For 9 point defects in crystals that contain oxygen, the defect formation energy, outward shift of the neighbours, maximum gap near the Fermi level and maximum shift of a host atom were calculated with PBEsol, using VASP 6.6.1. The results are given in the following table.

| crystal | crystal structure | defect | defect formation energy (eV) | mean outward shift of neighbours (Å) | max. gap near the Fermi level (eV) | max. shift of a host atom (Å) |
|---|---|---|---|---|---|---|
| ZrTiPb2O6 | Pmm2 | Pb vacancy, cell of 29 atoms | 3.830 | 0.21 | 1.59 | 0.78 |
| MgGa4CdO8 | F-43m | O vacancy (next to 1 Cd and 3 Ga), cell of 27 atoms | 3.738 | -0.13 | 1.03 | 0.59 |
| TaInO4 | P2/c | In vacancy, cell of 23 atoms | 9.452 | 0.06 | 3.05 | 0.33 |
| AlInCu2O4 | P2/m | Cu vacancy (site 1 of 2), cell of 31 atoms | 0.968 | 0.02 | 1.43 | 0.24 |
| ScInCu2O4 | P-3m1 | In-on-Cu antisite, cell of 32 atoms | 0.356 | 0.15 | 0.48 | 0.21 |
| ZrSi3O8 | Cmmm | O vacancy (next to 3 Si), cell of 23 atoms | 6.130 | 0.03 | 1.19 | 0.15 |
| ZrHfTi2O8 | P2 | O vacancy (site 1 of 4), cell of 23 atoms | 5.967 | 0.07 | 2.65 | 0.14 |
| Zn2Sn3O8 | P6_3mc | Zn vacancy (4-fold site), cell of 25 atoms | 5.637 | 0.10 | 1.49 | 0.14 |
| K2ZrO3 | Pnma | O vacancy (next to 2 Zr), cell of 23 atoms | 6.243 | 0.08 | 2.41 | 0.10 |

A tendency was apparent for the defect formation energy to be higher in crystals whose maximum gap near the Fermi level was larger. A comparison of the Pb vacancy in ZrTiPb2O6 and the O vacancy in ZrSi3O8 gave a contrary result: the Pb vacancy in ZrTiPb2O6 had a larger maximum gap near the Fermi level (1.59 eV, against 1.19 eV for the O vacancy in ZrSi3O8), but its defect formation energy was lower (3.830 eV, against 6.130 eV).

The defects were treated as neutral, and their energies referred to atoms exchanged with the pure elements.